The formation energies of crystals that contain cobalt

Here we compare 12 crystals that contain cobalt by their formation energies. The values are not measured but calculated, with PBE in VASP. The mean atomic mass is not a result of the calculations. It follows directly from the chemical formula.

| crystal | structure | formation energy (eV/atom) | mean atomic mass (u) |
|---|---|---|---|
| Nd2Al9Co3 | Cmcm | −0.520 | 50.6 |
| HfCoNiSi2 | F222 | −0.744 | 70.5 |
| MnCoAsP7 | Cc | −0.292 | 40.6 |
| FeCoB | Cm | −0.284 | 41.9 |
| Sc3Ga5Co6 | Pmmn | −0.387 | 59.8 |
| Co21AuPd6 | P4/mmm | 0.080 | 74.0 |
| Co2NiPdP2 | P-62m | −0.360 | 57.5 |
| Co3Rh | Cmc2_1 | 0.029 | 69.9 |
| Dy4Co13C4 | Cmmm | −0.170 | 69.7 |
| CoPdRuSi6 | Imm2 | −0.352 | 48.3 |
| HfCo4P2 | P4_2/mnm | −0.733 | 68.0 |
| Co6Ni5Cu | P3m1 | 0.003 | 59.2 |

In this table, mean atomic mass and formation energy show no clear relation to each other. With a mean atomic mass of 59.8 u, Sc3Ga5Co6 is very close to Co6Ni5Cu, at 59.2 u. The formation energy is another matter: −0.387 eV/atom for Sc3Ga5Co6, 0.003 eV/atom for Co6Ni5Cu. The highest formation energy in the table belongs to Co21AuPd6, at 0.080 eV/atom, and the lowest to HfCoNiSi2, at −0.744 eV/atom.